## Computed volume per atom, formation energy and density for crystals of space group P3m1

The table lists the volume per atom, formation energy and density of 12 crystals of space group P3m1. All values were calculated with MACE-MPA-0 in MACE.

| crystal | volume per atom (Å³) | formation energy (eV/atom) | density (g/cm³) |
|---|---|---|---|
| NiCu2Ir | 12.6 | 0.083 | 12.5 |
| AlCuIr | 13.7 | -0.230 | 11.4 |
| WMo3N4 | 9.9 | -0.371 | 11.0 |
| HfTiRuN3 | 10.4 | -1.045 | 9.8 |
| La2LuScO6 | 14.4 | -3.551 | 6.8 |
| Cu2TeSe | 22.7 | -0.090 | 6.1 |
| La3AlO6 | 14.7 | -3.178 | 6.1 |
| AlB2Sb3 | 21.8 | 0.310 | 5.3 |
| Si6Ge7Pb2C | 22.5 | 0.281 | 5.1 |
| LiMgGa2Ge2 | 18.8 | -0.146 | 4.6 |
| SrAl2InAs | 26.4 | -0.293 | 4.2 |
| Mg2Zn3CdS6 | 22.2 | -0.972 | 3.4 |

The volume per atom ranges from 9.9 Å³ for WMo3N4 to 26.4 Å³ for SrAl2InAs. The density and the volume per atom tend to move in opposite directions. There may be exceptions. The tendency does not hold for Cu2TeSe and LiMgGa2Ge2. The density of Cu2TeSe is 6.1 g/cm³, that of LiMgGa2Ge2 is 4.6 g/cm³. The volume per atom of Cu2TeSe is 22.7 Å³, that of LiMgGa2Ge2 is 18.8 Å³, so it is larger for Cu2TeSe. Compare Cu2TeSe with LiMgGa2Ge2. Cu2TeSe has more volume per atom. But its mean atomic mass is 83.42 u, while that of LiMgGa2Ge2 is 52.66 u. Because density is mass over volume, the heavier atoms make Cu2TeSe the denser crystal. Compare NiCu2Ir with WMo3N4. The density is 12.5 g/cm³ for NiCu2Ir and 11.0 g/cm³ for WMo3N4. NiCu2Ir thus has the higher density. Its volume per atom is nevertheless larger, with 12.6 Å³ versus 9.9 Å³. This is another exception. The atoms of NiCu2Ir take up more room than those of WMo3N4. Yet NiCu2Ir has the higher density. The reason is the mean atomic mass: 94.50 u for NiCu2Ir, 65.96 u for WMo3N4. The heavier atoms more than make up for the extra volume.